### Young's modulus, density, formation energy and Poisson's ratio in a set of crystals of space group Cm

Each row is one of 13 crystals of space group Cm. The Young's modulus, density, formation energy and Poisson's ratio come from calculations with PBEsol. The program was VASP.

| crystal | Young's modulus (GPa) | density (g/cm³) | formation energy (eV/atom) | Poisson's ratio |
|---|---|---|---|---|
| TaNbAs4 | 244.7 | 9.0 | −0.56 | 0.21 |
| NbAsP | 254.4 | 6.6 | −0.68 | 0.22 |
| Ba2Mg4Bi3As | 60.7 | 5.7 | −0.70 | 0.23 |
| Ga5InSb3As3 | 80.7 | 5.5 | −0.16 | 0.26 |
| Al2GaPN2 | 201.1 | 3.8 | −0.79 | 0.26 |
| KLaC2O6 | 50.7 | 3.7 | −2.21 | 0.27 |
| In2CdSnAsP3 | 77.0 | 5.0 | −0.14 | 0.30 |
| In2CdSnAs3P | 68.7 | 5.4 | −0.14 | 0.30 |
| MgZn2CdTe4 | 45.6 | 5.2 | −0.48 | 0.33 |
| Zn3CdS4 | 74.4 | 4.4 | −0.74 | 0.33 |
| MgCdTe2 | 33.0 | 4.8 | −0.60 | 0.36 |
| Mg2SeS | 43.8 | 2.7 | −1.31 | 0.36 |
| CaMg2CdTe4 | 19.3 | 4.1 | −0.82 | 0.40 |

Crystals with a higher Young's modulus tend to have a lower Poisson's ratio. The rule is not strict. In2CdSnAsP3 is an exception. Its Young's modulus is higher than that of Ba2Mg4Bi3As (77.0 GPa against 60.7 GPa). Yet its Poisson's ratio is higher: 0.30 against 0.23. Likewise, compare Zn3CdS4 with KLaC2O6. With 74.4 GPa, Zn3CdS4 has the higher Young's modulus, while KLaC2O6 has 50.7 GPa. Still, the Poisson's ratio of Zn3CdS4 is higher: 0.33, whereas KLaC2O6 has 0.27. Take the averages. The 3 crystals that contain tellurium come to 0.36 in Poisson's ratio, and the rest to 0.27. The Poisson's ratio ranges from 0.21 for TaNbAs4 to 0.40 for CaMg2CdTe4.